Point defects in crystals that contain rhenium, calculated density of states near the Fermi level and defect formation energy

The following values of density of states near the Fermi level and defect formation energy were calculated for 9 point defects in crystals that contain rhenium with PBEsol, using GPAW.

| crystal | crystal structure | defect | DOS within 0.4 eV of the Fermi level (states/eV per atom) | defect formation energy (eV) |
|---|---|---|---|---|
| Re7B3 | P6_3mc | Re interstitial, cell of 41 atoms | 0.509 | 7.94 |
| Re3MoTe4S4 | R3m | S vacancy (next to 3 Re), cell of 23 atoms | 0.414 | 4.08 |
| Re | hcp | Re vacancy, cell of 35 atoms | 0.895 | 3.79 |
| Ru3Re | P6_3/mmc | Re vacancy, cell of 23 atoms | 0.895 | 3.78 |
| ReB2 | P6_3/mmc | O interstitial, cell of 25 atoms | 0.195 | 3.38 |
| ReW3 | Pm-3n | W vacancy, cell of 31 atoms | 0.636 | 2.97 |
| ScTaZnRe | F-43m | Sc-on-Re antisite, cell of 32 atoms | 0.711 | 1.75 |
| AlRe2 | I4/mmm | Al-on-Re antisite, cell of 27 atoms | 0.428 | 1.07 |
| Ti2ReB2 | P4/mbm | Re-on-Ti antisite, cell of 30 atoms | 0.290 | 0.72 |

Of the crystals listed, the Re interstitial in Re7B3 has the highest defect formation energy (7.94 eV) and the Re-on-Ti antisite in Ti2ReB2 the lowest defect formation energy (0.72 eV). No consistent relation between the density of states near the Fermi level and the defect formation energy is apparent here. The defect energies refer to neutral defects and to exchange of atoms with the pure elements.